### Crystals with the wurtzite structure: calculated band gaps

Calculated values of band gaps are reported here for 6 crystals with the wurtzite structure. They were obtained with PySCF at the PW91 level. The atomic positions and cell parameters used were those obtained from a previous PBEsol relaxation. The mean atomic mass listed in the table is not a calculated quantity but follows directly from the chemical formula.

| crystal | mean atomic mass (u) | band gap (eV) |
|---|---|---|
| GaAs | 72 | 0.4 |
| BN | 12 | 5.3 |
| GaP | 50 | 1.4 |
| GaN | 42 | 1.9 |
| GeSn | 96 | 0.0 |
| CdS | 72 | 1.2 |

In most cases, a crystal whose band gap is larger has a mean atomic mass that is lower. Replacing one element by the one below it in the same group lowers the band gap at every step: GaN 1.9 eV, GaP 1.4 eV, GaAs 0.4 eV.